For 10 crystals that contain oxygen, the formation energy, mean nearest-neighbour distance and density were computed with SevenNet-0 in SevenNet 0.13.0, and the results appear in the table.

```json
[
  {"crystal": "Sr3Hf2SnO9", "structure": "P-3m1", "formation energy (eV/atom)": -3.02, "mean nearest-neighbour distance (Å)": 2.23, "density (g/cm³)": 6.928},
  {"crystal": "Zr2SnPbO6", "structure": "P4/mmm", "formation energy (eV/atom)": -2.35, "mean nearest-neighbour distance (Å)": 2.27, "density (g/cm³)": 6.766},
  {"crystal": "LuClO", "structure": "P4/nmm", "formation energy (eV/atom)": -3.13, "mean nearest-neighbour distance (Å)": 2.45, "density (g/cm³)": 6.617},
  {"crystal": "Y3TaO7", "structure": "Cmme", "formation energy (eV/atom)": -3.18, "mean nearest-neighbour distance (Å)": 2.15, "density (g/cm³)": 6.378},
  {"crystal": "GaBiO4", "structure": "P3_121", "formation energy (eV/atom)": -1.05, "mean nearest-neighbour distance (Å)": 1.90, "density (g/cm³)": 5.896},
  {"crystal": "LaSc2BiO6", "structure": "P-3m1", "formation energy (eV/atom)": -2.93, "mean nearest-neighbour distance (Å)": 2.15, "density (g/cm³)": 5.855},
  {"crystal": "Zn2CdO3", "structure": "Imm2", "formation energy (eV/atom)": -1.31, "mean nearest-neighbour distance (Å)": 2.04, "density (g/cm³)": 5.842},
  {"crystal": "Al3InO6", "structure": "Pm", "formation energy (eV/atom)": -2.46, "mean nearest-neighbour distance (Å)": 1.85, "density (g/cm³)": 4.346},
  {"crystal": "MgCuO2", "structure": "Pm", "formation energy (eV/atom)": -1.49, "mean nearest-neighbour distance (Å)": 1.96, "density (g/cm³)": 3.956},
  {"crystal": "ZrSiO4", "structure": "C2", "formation energy (eV/atom)": -3.00, "mean nearest-neighbour distance (Å)": 1.72, "density (g/cm³)": 2.111}
]
```

- The density and the mean nearest-neighbour distance tended to go up together in this table.
- One exception was Sr3Hf2SnO9 compared with LuClO. Its density was higher, at 6.928 g/cm³ versus 6.617 g/cm³, but its mean nearest-neighbour distance, at 2.23 Å, was smaller than the 2.45 Å of LuClO.
- The highest density belonged to Sr3Hf2SnO9 (6.928 g/cm³), the lowest to ZrSiO4 (2.111 g/cm³).